## Minimum direct gaps of crystals that contain sodium

For 8 crystals that contain sodium, the table gives the minimum direct gaps, as calculated with G0W0@PBE in VASP. Before these calculations, the structures had been relaxed with PBEsol. The mean atomic mass follows directly from the formula and was not calculated.

```
crystal             minimum direct gap (eV)  mean atomic mass (u)
Na3LiS4 (P-6m2)                       2.794                    26
Na2NiO2 (Immm)                        2.689                    27
NaTiCuN2 (P-4m2)                      2.006                    32
Na4HgP2 (R-3m)                        2.052                    51
NaLaSO (P4/nmm)                       4.549                    52
Cs2NaYCl6 (Fm-3m)                     8.003                    59
Cs2NaScI6 (Fm-3m)                     4.589                   110
Na2SnPbI6 (P4/mmm)                    0.987                   113
```

The mean atomic mass does not follow the minimum direct gap in any clear way. Of all entries, Cs2NaYCl6 has the largest minimum direct gap and Na2SnPbI6 the smallest: 8.003 eV and 0.987 eV.